Computed Fermi velocity and density of states near the Fermi level for crystals that contain cadmium

For 8 crystals that contain cadmium, the Fermi velocity and density of states near the Fermi level were calculated with r2SCAN using VASP. The results are tabulated below. Before these runs, the structures had been relaxed using PBE. The mean atomic mass in the table was not calculated in these runs. It follows from the formula.

| crystal | structure | mean atomic mass (u) | mean Fermi velocity (×10⁵ m/s) | DOS within 0.2 eV of the Fermi level (states/eV per atom) |
|---|---|---|---|---|
| ZnCdTe2 | R-3m | 108.25 | 5.157 | 0.4 |
| CdSnTeSe | P4/mmm | 109.42 | 7.118 | 0.2 |
| CdSb | NiAs type | 117.09 | 9.718 | 0.5 |
| La2CdSn | Amm2 | 127.23 | 1.856 | 1.2 |
| La2CdGe | Amm2 | 115.72 | 1.999 | 1.0 |
| CdCuO2 | R3m | 51.99 | 1.824 | 0.6 |
| CdNiSe2 | R3m | 82.26 | 3.545 | 0.5 |
| CdPtAs2 | R3m | 114.33 | 6.226 | 0.5 |

In most cases, a crystal with a higher density of states near the Fermi level showed a lower Fermi velocity. Against this tendency, the Fermi velocity of CdSb (9.718 ×10⁵ m/s) was higher than that of ZnCdTe2 (5.157 ×10⁵ m/s), even though CdSb had the higher density of states near the Fermi level (0.5 states/eV per atom against 0.4 states/eV per atom). The highest density of states near the Fermi level in the table was found for La2CdSn, at 1.2 states/eV per atom. The lowest density of states near the Fermi level was that of CdSnTeSe, at 0.2 states/eV per atom.